The following table reports calculated values of the bulk modulus and volume per atom for 9 crystals of space group P4/nmm that contain phosphorus, obtained at the PBEsol level in VASP.

```
crystal,bulk modulus (GPa),volume per atom (Å³)
NaSrP,26.2,32.09
CsCdP,23.0,28.69
RbCdP,28.6,26.73
KCdP,33.2,25.03
NaMgP,39.6,21.10
NaZnP,49.4,18.33
SrZnPF,65.6,17.71
NbSiP,182.6,14.83
LiBeP,64.7,12.75
```

In most of these crystals a larger volume per atom is matched by a lower bulk modulus, although this holds as a tendency rather than a rule. A counterexample is provided by NaSrP, whose volume per atom is larger than that of CsCdP (32.09 Å³ against 28.69 Å³) while its bulk modulus is higher (26.2 GPa against 23.0 GPa).